# Computed volume per atom and density for a set of crystals of space group P6_3/mmc

This table lists 17 crystals of space group P6_3/mmc together with their volume per atom and density, each computed with EAM as implemented in LAMMPS.

\begin{tabular}{lrr}
\hline
crystal & volume per atom (Å³) & density (g/cm³) \\
\hline
Mg3Au & 20.57 & 5.45 \\
MgAg2 & 19.48 & 6.82 \\
AlAu2 & 17.40 & 13.39 \\
Al & 16.85 & 2.66 \\
CuAg3 & 15.80 & 10.17 \\
TaPd3 & 15.70 & 13.22 \\
NiAu3 & 15.61 & 17.27 \\
CuAu2 & 15.35 & 16.50 \\
Pt & 15.15 & 21.38 \\
Re & 14.75 & 20.96 \\
CoPd3 & 14.03 & 11.19 \\
TiFe2 & 13.27 & 6.66 \\
Cu3Pd & 12.76 & 9.67 \\
Co3W & 12.14 & 12.33 \\
NiCu3 & 11.79 & 8.78 \\
Co & 11.23 & 8.71 \\
Ni & 10.84 & 8.99 \\
\hline
\end{tabular}

- Of the crystals considered, Mg3Au has the largest volume per atom, at 20.57 Å³, whereas Ni has the smallest, at 10.84 Å³.
- The volume per atom and the density do not appear to be related in any systematic way here.
- By definition, the density is the ratio of mean atomic mass to volume per atom. When these are given in u and Å³, the conversion factor to g/cm³ is 1.6605.
- The 4 crystals that contain gold have a mean volume per atom of 17.23 Å³, compared with 14.14 Å³ for the remainder.